How crystals of space group I4/mmm compare in density and volume per atom

Calculations with PBE in CP2K supply the density and volume per atom of 19 crystals of space group I4/mmm, which the following table sets side by side. Unlike the other columns, the mean atomic mass needs no calculation beyond the formula itself.

```
crystal,mean atomic mass (u),density (g/cm³),volume per atom (Å³)
Na2Li3F5,16,2.5,10.61
Na4MgTe2Cl2,49,3.1,26.51
Li3Ag,32,3.1,17.04
Na2PdI6,102,4.4,38.40
Y2AlN3,41,5.1,13.27
CoPd2Si6,49,5.4,15.05
Zn4PbS5,63,5.5,19.15
CaFe2As2,60,6.0,16.64
La2MgO4,52,6.2,14.01
SrPd2As2,90,7.2,20.71
LaRu2Si2,79,7.3,18.10
Mn,55,7.8,11.65
HfSi2,78,8.1,16.11
CaAu2Si2,98,8.5,19.21
AgAu2Sb2,149,10.5,23.67
ZrPb3,178,10.7,27.62
Al3Os2,92,11.0,13.91
Ta3Nb2C5,79,11.7,11.20
TaRe2,184,19.3,15.85
```

Crystals with a higher density mostly have a higher mean atomic mass as well. The trend does not hold for Mn and Na2PdI6. The density of Mn (7.8 g/cm³) exceeds that of Na2PdI6 (4.4 g/cm³), while the mean atomic mass of Mn (55 u) is lower than the 102 u of Na2PdI6. Extra space outweighs the extra mass. Each atom of Na2PdI6 takes up 38.40 Å³, each atom of Mn only 11.65 Å³, so Na2PdI6 ends up less dense despite its heavier atoms, because density is mean atomic mass over volume per atom.